**Longitudinal speed of sound, density, elastic constant C12 and elastic constant C33 of crystals that contain silicon**

For 16 crystals that contain silicon I give here the longitudinal speed of sound, density, elastic constant C12 and elastic constant C33. The values come from my own calculations with PET-OMat-S+D3(BJ), run in UPET 0.3.1.

```
crystal        structure  longitudinal speed of sound (km/s)  density (g/cm³)  C12 (GPa)  C33 (GPa)
Ru4SiGe3              R3                               5.568             9.77     135.43      349.2
Hf3Si3N8             P-6                               5.502             6.48     138.95      318.6
SiGe5N8             R-3m                               8.779             6.15     114.72      566.3
ZnSiN2              R-3m                               8.062             5.89     144.40      476.3
CdMoSiO6            P312                               6.293             5.38     146.81      148.6
Ga2CdSiAs4         I-42m                               4.626             5.14      50.03       89.6
Zr3Si3N8            R-3m                               7.701             5.13     181.64      430.6
SiGeSn2              R3m                               4.328             5.01      30.56      106.3
Si3Ge6Sn5            R3m                               4.359             4.98      28.54      111.7
Si3Ge3N8              R3                               9.075             4.69     139.96      451.9
Si6GeSn5            P3m1                               4.601             4.41      26.37      125.7
Ti3Si3N8            R-3m                               9.519             4.20     156.73      467.5
Zr3Si3N8             P-6                               5.663             4.14     114.98      281.4
Sr2CaGa3Si3H3         R3                               5.450             4.03      36.55       71.8
Si5CN8               I-4                              12.026             3.52     232.16      439.3
MgSiP2             I-42d                               7.176             2.33      57.95       76.3
```

I find the highest longitudinal speed of sound for Si5CN8 and the lowest for SiGeSn2, at 12.026 km/s and 4.328 km/s respectively. I see a general tendency for the longitudinal speed of sound to be higher in crystals whose elastic constant C12 is higher.

Hf3Si3N8 has a higher elastic constant C12 than MgSiP2 (138.95 GPa against 57.95 GPa), yet its longitudinal speed of sound is lower: 5.502 km/s against 7.176 km/s. CdMoSiO6 and SiGe5N8 depart from the tendency as well. Although CdMoSiO6 has the higher elastic constant C12 of the two (146.81 GPa versus 114.72 GPa), its longitudinal speed of sound (6.293 km/s) is lower than that of SiGe5N8 (8.779 km/s). The elastic constant C12 hardly differs between SiGe5N8 (114.72 GPa) and Zr3Si3N8 (P-6) (114.98 GPa), yet the longitudinal speed of sound does: 8.779 km/s against 5.663 km/s. These calculations say nothing about whether each crystal can be made. Some of them exist only on paper.